Density and mean nearest-neighbour distance of crystals that contain nitrogen

This entry collects density and mean nearest-neighbour distance of 12 crystals that contain nitrogen. We calculated everything with PBE, using VASP 6.6.1. The mean atomic mass doesn't depend on the calculations at all. It follows from the formula.

| crystal | structure | density (g/cm³) | mean nearest-neighbour distance (Å) | mean atomic mass (u) |
|---|---|---|---|---|
| TaWCN | Pmm2 | 15.0 | 2.2047 | 98 |
| ZrHfRuN3 | P-3m1 | 10.2 | 2.2004 | 69 |
| GdInN2 | R-3m | 8.8 | 2.4199 | 75 |
| NbMoCN | Pmm2 | 8.5 | 2.1772 | 54 |
| Zr6Hf2C3N5 | C2 | 8.5 | 2.2884 | 63 |
| Nb4C3N | P-6m2 | 7.7 | 2.2586 | 53 |
| Ti2NbMoN4 | P3m1 | 7.0 | 2.1522 | 43 |
| Ga2SbN | P-4m2 | 5.8 | 2.2263 | 69 |
| CaZn5B2N6 | I4/mmm | 4.9 | 1.7586 | 34 |
| Al2Ga2As2PN | Cm | 4.2 | 2.1586 | 49 |
| AlB5N6 | P3m1 | 3.4 | 1.5821 | 14 |
| Al4As2PN | Cm | 3.3 | 2.1748 | 38 |

In most cases the crystal with the higher mean atomic mass also has the higher density. Ga2SbN and NbMoCN don't fit this. The mean atomic mass of Ga2SbN is higher (69 u vs. 54 u), but its density of 5.8 g/cm³ is lower than the 8.5 g/cm³ of NbMoCN. Ga2SbN ends up less dense than NbMoCN even with heavier atoms. This is down to volume per atom, which is 19.62 Å³ for Ga2SbN and 10.52 Å³ for NbMoCN. Mean density: 3.6 g/cm³ for the 3 crystals that contain aluminium, 8.5 g/cm³ for all others. The density of TaWCN is highest in the table at 15.0 g/cm³, while that of Al4As2PN is lowest at 3.3 g/cm³.